# Calculated mean nearest-neighbour distance and net spin moment per atom of crystals of space group P3m1

Calculated values of mean nearest-neighbour distance and net spin moment per atom for 6 crystals of space group P3m1 follow. Method: PBE+D3(BJ). Program: VASP. Unlike the other columns, the mean atomic mass comes from the formula alone.

| crystal | mean nearest-neighbour distance (Å) | net moment per atom (μB) | mean atomic mass (u) |
|---|---|---|---|
| TiVSeS3 | 2.4040 | 0.12 | 45.66 |
| Ti2ReMoS8 | 2.4045 | 0.04 | 52.86 |
| V2Se3S | 2.4314 | 0.27 | 61.81 |
| V4Se7S | 2.4530 | 0.27 | 65.72 |
| ReWTeSe3 | 2.5598 | 0.08 | 122.43 |
| TaMoTeSe3 | 2.5965 | 0.04 | 106.90 |

As a rule, the mean atomic mass is higher where the mean nearest-neighbour distance is larger. TaMoTeSe3 is an exception: its mean nearest-neighbour distance is larger than that of ReWTeSe3 (2.5965 Å against 2.5598 Å), yet its mean atomic mass is lower (106.90 u against 122.43 u).